### Table of maximum atomic spin moment, degree of spin polarisation near the Fermi level, Fermi velocity and formation energy for crystals that contain nickel

The table lists 12 crystals that contain nickel with their maximum atomic spin moment, degree of spin polarisation near the Fermi level, Fermi velocity and formation energy. All values were calculated with PBE in VASP.

```
crystal   structure  max. spin moment of an atom (μB)  degree of spin polarisation (%)  mean Fermi velocity (×10⁵ m/s)  formation energy (eV/atom)
MnInNiSn      F-43m                               3.7                             17.6                             4.7                        0.33
MnNiTeSe       P3m1                               3.7                             37.8                             3.9                       -0.21
MnNi2P      Heusler                               3.4                              3.4                             3.7                       -0.20
MnNiPI         P3m1                               3.4                             59.6                             3.0                       -0.10
NiAu           R-3m                               0.4                             67.0                             2.9                        0.17
CoNiPt2        Pmm2                               1.9                             62.4                             2.8                       -0.06
Co2NiIr        Pmm2                               1.8                             31.9                             2.6                        0.02
CoNi2Pd        C2/m                               1.8                             76.2                             2.5                        0.05
FeNi2Ir       P-3m1                               2.7                             35.8                             2.5                        0.04
FeCoNi2       I-4m2                               2.7                             69.2                             2.5                       -0.03
FeCoNi         Imm2                               2.6                             72.4                             2.4                        0.01
AlCoNiPt       Pmmm                               1.4                             68.8                             2.2                       -0.47
```

Of all crystals here, MnInNiSn has the highest Fermi velocity. Its value is 4.7 ×10⁵ m/s. The lowest Fermi velocity belongs to AlCoNiPt, with 2.2 ×10⁵ m/s. In most cases, a crystal with a higher Fermi velocity has a lower degree of spin polarisation near the Fermi level. This is a tendency, not a law. FeNi2Ir and NiAu are a counterexample. With 2.9 ×10⁵ m/s against 2.5 ×10⁵ m/s, NiAu has the higher Fermi velocity. But its degree of spin polarisation near the Fermi level is higher: 67.0 %, against 35.8 % for FeNi2Ir.